Change in volume per atom and distance to the site's neighbours for a set of point defects in crystals that contain carbon

Here we collect calculated change in volume per atom and distance to the site's neighbours for 13 point defects in crystals that contain carbon. The calculations used LDA and were run in CP2K 2026.2.

<table>
<tr><th>crystal</th><th>crystal structure</th><th>defect</th><th>change in volume (%)</th><th>mean distance to neighbours (Å)</th></tr>
<tr><td>C</td><td>R-3m</td><td>3.12% N</td><td>−1.24</td><td>1.40</td></tr>
<tr><td>Al2CS</td><td>R3m</td><td>14.3% P</td><td>0.31</td><td>1.78</td></tr>
<tr><td>V2SiC</td><td>R-3m</td><td>25% N</td><td>−0.52</td><td>1.96</td></tr>
<tr><td>BAsC2</td><td>Pmm2</td><td>6.25% O, +1% biaxial strain in the (100) plane</td><td>2.51</td><td>1.98</td></tr>
<tr><td>ZnGeSeC</td><td>I2_12_12_1</td><td>12.5% Ga, +3% biaxial strain in the (100) plane</td><td>−0.08</td><td>1.99</td></tr>
<tr><td>Ge5C3</td><td>P-43m</td><td>16.7% N</td><td>0.27</td><td>2.06</td></tr>
<tr><td>TiSi5C6</td><td>P3m1</td><td>16.7% B</td><td>2.57</td><td>2.07</td></tr>
<tr><td>Zr2Al4C5</td><td>R-3m</td><td>8.33% Sn</td><td>1.56</td><td>2.15</td></tr>
<tr><td>Si3Ge2C</td><td>P3m1</td><td>16.7% Ga, +2.25% biaxial strain in the (0001) plane</td><td>1.49</td><td>2.27</td></tr>
<tr><td>Si3Ge2SnC2</td><td>Pm</td><td>25% P</td><td>7.03</td><td>2.36</td></tr>
<tr><td>Si3Ge3SnC</td><td>Pm</td><td>16.7% As</td><td>0.42</td><td>2.47</td></tr>
<tr><td>Sc2C</td><td>CdI2 type</td><td>Si-doped, cell of 27 atoms</td><td>3.73</td><td>2.50</td></tr>
<tr><td>Si2Ge2SnC</td><td>P3m1</td><td>Sb-doped, cell of 24 atoms</td><td>2.01</td><td>2.57</td></tr>
</table>

Of all the crystals listed, Si3Ge2SnC2 with 25% P has the largest change in volume per atom, at 7.03 %. The smallest value belongs to C with 3.12% N, at −1.24 %. Crystals with a larger change in volume per atom mostly have a larger distance to the site's neighbours as well, though this is a tendency and not a strict rule. The trend does not hold for BAsC2 with 6.25% O and Si3Ge3SnC with 16.7% As. The change in volume per atom is 2.51 % for BAsC2 with 6.25% O and 0.42 % for Si3Ge3SnC with 16.7% As, while the distance to the site's neighbours is 1.98 Å and 2.47 Å respectively, so the distance to the site's neighbours of BAsC2 with 6.25% O is smaller. Si3Ge2SnC2 with 25% P and Sb-doped Si2Ge2SnC do not follow the tendency either. Although the change in volume per atom of Si3Ge2SnC2 with 25% P is larger (7.03 % versus 2.01 %), Si3Ge2SnC2 with 25% P has a distance to the site's neighbours that is smaller than that of Sb-doped Si2Ge2SnC, 2.36 Å versus 2.57 Å. The mean change in volume per atom is 3.15 % for the 3 crystals that contain tin and 1.06 % for all others.